# Computed mean nearest-neighbour distance, bulk modulus and Young's modulus across crystals of space group P-6

We report the mean nearest-neighbour distance, bulk modulus and Young's modulus of 13 crystals of space group P-6. The values were obtained from PET-OMat-S calculations in UPET.

```
crystal,mean nearest-neighbour distance (Å),bulk modulus (GPa),Young's modulus (GPa)
La3Mg3GaTl2,3.08,45.93,71.2
CdW6SnSe6,2.73,42.96,54.9
Ti6AlBSb,2.56,120.92,187.9
Pd3W3SiGe2,2.49,191.58,191.8
Pd3W3Si2Ge,2.47,206.09,219.8
TaNbP2,2.45,140.31,76.7
GaNi6SnP,2.33,157.13,133.4
Fe6AsP2,2.27,195.50,216.5
ZrHf2W3N6,2.08,277.57,371.9
HfWN2,2.08,282.51,382.6
TiTaN2,2.06,256.69,382.0
Ta3V2CrC6,2.03,267.31,275.0
Sc3V3N8,1.84,124.59,57.3
```

HfWN2 shows the highest Young's modulus, 382.6 GPa. At the other end, CdW6SnSe6 has the lowest Young's modulus, 54.9 GPa. There is a tendency for the bulk modulus to be higher where the Young's modulus is higher. A departure from this pattern appears for Ti6AlBSb and TaNbP2. The Young's modulus is higher for Ti6AlBSb (187.9 GPa) than for TaNbP2 (76.7 GPa), yet the bulk modulus is lower for Ti6AlBSb (120.92 GPa) than for TaNbP2 (140.31 GPa). Averaged over the 4 crystals that contain nitrogen, the Young's modulus is 298.4 GPa, against 158.6 GPa for the rest.